Values of maximum shift of a host atom and defect formation energy for molybdenum vacancies

For each of 13 molybdenum vacancies, the table gives the maximum shift of a host atom and defect formation energy as calculated with PET-MAD-S 1.6 in UPET.

| crystal | crystal structure | defect | max. shift of a host atom (Å) | defect formation energy (eV) |
|---|---|---|---|---|
| TaMoSe4 | – | Mo vacancy, sheet, cell of 35 atoms | 0.12 | 4.75 |
| W3Mo2Si10 | C2/m | Mo vacancy, cell of 29 atoms | 0.07 | 4.18 |
| ZrMo2 | cubic Laves | Mo vacancy, cell of 23 atoms | 0.06 | 3.07 |
| ScTaMo4 | F-43m | Mo vacancy, cell of 23 atoms | 0.09 | 3.07 |
| WMo8 | I4/mmm | Mo vacancy (next to 6 Mo and 2 W), cell of 26 atoms | 0.03 | 2.81 |
| WMoSi4 | P2 | Mo vacancy (site 2 of 2), cell of 35 atoms | 0.08 | 2.72 |
| Ti2NbMoN4 | P-3m1 | Mo vacancy, cell of 31 atoms | 0.15 | 2.62 |
| KAgMo2C2 | P-6m2 | Mo vacancy, cell of 23 atoms | 0.14 | 2.18 |
| Al2Mo3C | P4_132 | Mo vacancy, cell of 23 atoms | 0.17 | 1.96 |
| MoTe2 | – | Mo vacancy, sheet, cell of 35 atoms | 0.35 | 1.62 |
| NbMoCN | P3m1 | Mo vacancy, cell of 35 atoms | 0.11 | 1.56 |
| BaMoO3 | cubic perovskite | Mo vacancy, cell of 34 atoms | 0.22 | 0.56 |
| Ta2Mo2CN3 | P3m1 | Mo vacancy (site 2 of 2), cell of 31 atoms | 0.18 | 0.40 |

A higher defect formation energy mostly goes with a smaller maximum shift of a host atom in these crystals. The trend does not hold for the Mo vacancy in TaMoSe4 relative to the Mo vacancy in WMo8: defect formation energy 4.75 eV against 2.81 eV, maximum shift of a host atom 0.12 Å against 0.03 Å. The crystal with the higher defect formation energy thus has the larger maximum shift of a host atom.